For 16 point defects in crystals that contain nitrogen, the distance to the site's neighbours, change in volume per atom and substitution energy were calculated with PBEsol using Quantum ESPRESSO, and the results are given below.

| crystal | crystal structure | defect | mean distance to neighbours (Å) | change in volume (%) | substitution energy (eV) |
|---|---|---|---|---|---|
| AlGaIn2N4 | I-4 | Sn-doped, cell of 32 atoms | 2.1177 | 0.76 | 0.801 |
| Ti4CN3 | R-3m | O-doped, cell of 32 atoms | 2.1704 | -0.24 | -3.680 |
| NbN | WC type | Cl-doped, cell of 36 atoms | 2.3346 | 2.33 | 4.380 |
| NaPN2 | I-42d | Si-doped, cell of 32 atoms | 1.7230 | 1.84 | 0.823 |
| Al3Ga2In3N8 | P3m1 | Si-doped, cell of 48 atoms | 1.7987 | -0.48 | -0.508 |
| CaN2 | I4/mmm | C-doped, cell of 24 atoms | 1.2171 | 1.34 | 0.444 |
| HfN | rock salt | F-doped, cell of 32 atoms | 2.4363 | 1.26 | 1.422 |
| ZnGeN2 | R3m | O-doped, −0.8% biaxial strain in the (0001) plane, cell of 28 atoms | 1.9962 | 0.28 | -2.226 |
| Ti2AlN | P6_3/mmc | C-doped, cell of 32 atoms | 2.0756 | 0.67 | 2.057 |
| Ge3Sn3N8 | P-6 | S-doped, cell of 28 atoms | 2.4614 | 5.16 | 0.897 |
| Ga2InN3 | P6_3mc | Ti-doped, cell of 36 atoms | 1.9257 | -0.83 | -2.812 |
| VMo3N4 | P-3m1 | Ti-doped, cell of 32 atoms | 2.1160 | 0.57 | -1.025 |
| ScInN2 | P4/mmm | Se-doped, cell of 32 atoms | 2.5270 | 4.88 | 2.424 |
| BN | zinc blende | As-doped, cell of 54 atoms | 1.8274 | 4.35 | 9.938 |
| GaN | wurtzite | S-doped, −0.75% biaxial strain in the (0001) plane, cell of 36 atoms | 2.2551 | 2.37 | 2.728 |
| ScGaInN3 | P3m1 | Al-doped, cell of 24 atoms | 2.1293 | -0.74 | -1.966 |

Crystals with a higher substitution energy mostly have a larger change in volume per atom as well. Compared with S-doped Ge3Sn3N8, Cl-doped NbN has a higher substitution energy (4.380 eV against 0.897 eV) but a smaller change in volume per atom (2.33 % against 5.16 %), which runs against the trend. The energies listed are for neutral defects, taking the pure elements as the source and sink of atoms.